**Results for crystals with the wurtzite structure: band gaps**

Computed values of the band gaps are given for 10 crystals with the wurtzite structure. We used r2SCAN within GPAW. The crystal structures were relaxed beforehand with PBE. The mean atomic mass follows from the composition. It is not an output of the calculations.

\begin{tabular}{lrr}
\hline
crystal & band gap (eV) & mean atomic mass (u) \\
\hline
BN & 5.76 & 12 \\
SiC & 2.70 & 20 \\
AlN & 4.74 & 20 \\
GaN & 2.27 & 42 \\
SnC & 1.05 & 65 \\
FeSe & 0.00 & 67 \\
ZnSe & 1.76 & 72 \\
GeSn & 0.00 & 96 \\
ZnTe & 1.67 & 96 \\
HgSe & 0.00 & 140 \\
\hline
\end{tabular}

Crystals with a higher mean atomic mass tend to have a smaller band gap. The trend is not strict. Compare ZnTe with FeSe. The mean atomic mass is higher for ZnTe (96 u against 67 u). The band gap is larger for ZnTe (1.67 eV against 0.00 eV). Averaged over the 3 crystals that contain nitrogen, the band gap is 4.26 eV. The other crystals give a mean of 1.03 eV. The band gap decreases monotonically in BN 5.76 eV, AlN 4.74 eV, GaN 2.27 eV, where one element goes down its group.